**Point defects in crystals that contain silicon and their calculated distance to the site's neighbours, maximum gap near the Fermi level and change in volume per atom**

Calculated distance to the site's neighbours, maximum gap near the Fermi level and change in volume per atom for 9 point defects in crystals that contain silicon are given in the table. The calculations used r2SCAN+D3(BJ)-ATM as implemented in the unnamed plane-wave code.

\begin{tabular}{lrrrrr}
\hline
crystal & crystal structure & defect & mean distance to neighbours (Å) & max. gap near the Fermi level (eV) & change in volume (\%) \\
\hline
Ag2HgSiTe2Se2 & C2 & Li-doped, cell of 32 atoms & 2.6620 & 0.524 & -0.62 \\
InSiTe3 & P-31m & P-doped, cell of 30 atoms & 2.2159 & 0.657 & -2.22 \\
MgSiP2 & I-42d & Ag-doped, cell of 40 atoms & 2.4986 & 1.123 & -0.52 \\
HfSiO4 & I4\_1/amd & 25\% V & 2.1198 & 1.136 & -2.58 \\
SiS2 & P2\_1/c & Ga-doped, cell of 36 atoms & 2.2747 & 3.279 & 0.05 \\
Si3GeO8 & Cmmm & N-doped, cell of 48 atoms & 1.8414 & 3.292 & 0.45 \\
ZnSiO3 & R-3 & 12.5\% Sn & 2.0247 & 4.184 & 3.56 \\
SiO2 & I-42d & Se-doped, cell of 24 atoms & 2.2312 & 4.807 & 4.70 \\
SiN2 & Pa-3 & Na-doped, cell of 48 atoms & 2.1170 & 5.151 & 2.59 \\
\hline
\end{tabular}

At the upper end of the maximum gap near the Fermi level values is Na-doped SiN2 with 5.151 eV. At the lower end is Li-doped Ag2HgSiTe2Se2 with 0.524 eV. As a rule, though not without exceptions, a larger maximum gap near the Fermi level goes together with a larger change in volume per atom in this table. An exception is HfSiO4 with 25% V: its maximum gap near the Fermi level (1.136 eV) is larger than that of Li-doped Ag2HgSiTe2Se2 (0.524 eV), yet its change in volume per atom (-2.58 %) is smaller than that of Li-doped Ag2HgSiTe2Se2 (-0.62 %).